## Crystals of four elements: density and elastic constant C33

Using UPET with PET-OMat-S, the density and elastic constant C33 were calculated for 10 crystals of four elements. The table shows the results.

| crystal | density (g/cm³) | C33 (GPa) |
|---|---|---|
| Ca2ScVO6 (P4/mmm) | 3.67 | 300.18 |
| Ga6InSb4As3 (R3m) | 5.23 | 98.56 |
| Co2PtRuSi8 (R3m) | 6.18 | 212.58 |
| Ti3Nb3SnSb (R3) | 7.48 | 163.93 |
| Mn2Cu2SbAs (P4mm) | 8.00 | 195.64 |
| CoPd3Si2Ge2 (P4mm) | 8.31 | 251.34 |
| MoSnPbC (P3m1) | 8.33 | 48.89 |
| Cd2Co3Ni3C2 (P-4m2) | 8.80 | 315.17 |
| NiCu2Ag3Sn2 (R3m) | 9.26 | 130.91 |
| AlCo4Ni2Pt (R-3m) | 10.12 | 351.27 |

No clear connection between elastic constant C33 and density appears among the crystals listed. For the elastic constant C33, the extremes are AlCo4Ni2Pt at 351.27 GPa and MoSnPbC at 48.89 GPa.